### Formation energy, lattice parameter c and band gap of crystals of space group C2/c that contain sulfur

For this table I ran the unnamed code with r2SCAN on 9 crystals of space group C2/c that contain sulfur and took their formation energy, lattice parameter c and band gap from the output.

```
crystal  formation energy (eV/atom)  c (Å)  band gap (eV)
V2S5                        -0.8374  5.916           0.32
LaNbS4                      -1.6367  6.217           0.79
ScAsS2                      -1.1374  6.217           0.00
ScBiS2                      -1.4461  6.394           0.00
Ta2S5                       -0.9453  6.718           0.63
Nb2S5                       -0.8991  6.943           0.57
InAuS3                      -0.3522  7.313           0.65
FeSO4F                      -1.7183  7.343           1.50
MgH2SO5                     -1.8017  7.510           6.45
```

There is a loose tendency for crystals with a larger band gap to have a larger lattice parameter c too. Compare LaNbS4 with Nb2S5. The band gap of LaNbS4 is 0.79 eV, that of Nb2S5 0.57 eV, but the lattice parameter c of LaNbS4, 6.217 Å, is smaller than that of Nb2S5, 6.943 Å. For the series V2S5 5.916 Å, Nb2S5 6.943 Å, Ta2S5 6.718 Å, the lattice parameter c changes direction along the group. The lattice parameter c ranges from 5.916 Å for V2S5 up to 7.510 Å for MgH2SO5.